**Results for films that contain boron: mean nearest-neighbour distance, work function and surface energy**

For 14 films that contain boron, the mean nearest-neighbour distance, work function and surface energy were calculated with PBEsol using VASP 6.6.1, and the results are collected in the table below.

\begin{tabular}{lrrrrr}
\hline
crystal & crystal structure & film & mean nearest-neighbour distance (Å) & work function (eV) & surface energy (J/m²) \\
\hline
FeB4(010) & Pnnm & 10.5 Å & 1.74 & 5.8 & 3.869 \\
NiB(001) & Cmcm & 7.4 Å & 1.93 & 5.3 & 2.841 \\
CoB(010) & Cmcm & 10.7 Å & 1.95 & 5.2 & 2.896 \\
CaB6(110) & Pm-3m & 11.7 Å & 1.84 & 5.1 & 3.114 \\
NbB2(11-20) & P6/mmm & 6.2 Å & 1.97 & 4.9 & 2.983 \\
TaB2(11-20) & P6/mmm & 7.7 Å & 1.98 & 4.8 & 2.640 \\
CoW2B2(100) & Immm & 7.9 Å & 2.05 & 4.8 & 4.253 \\
Ta3B4(010) & Immm & 6.5 Å & 2.02 & 4.7 & 4.053 \\
BSi2As(110) & I-42d & 7.2 Å & 2.04 & 4.7 & 1.630 \\
FeNiB(110) & Fmmm & 3.6 Å & 1.96 & 4.6 & 2.721 \\
FeCoNi2B2(110) & Fmm2 & 3.6 Å & 1.94 & 4.6 & 2.782 \\
WMoB2(100) & I-4m2 & 6.2 Å & 2.04 & 4.6 & 4.015 \\
Li2Pt3B(001) & P4\_332 & 5.1 Å & 2.25 & 4.4 & 1.726 \\
FeCoB(010) & Ima2 & 5.0 Å & 1.99 & 4.0 & 3.567 \\
\hline
\end{tabular}

Sorting by work function does not bring the surface energy into any recognisable order. CoW2B2(100) tops the table for surface energy with 4.253 J/m², while BSi2As(110) comes last with 1.630 J/m².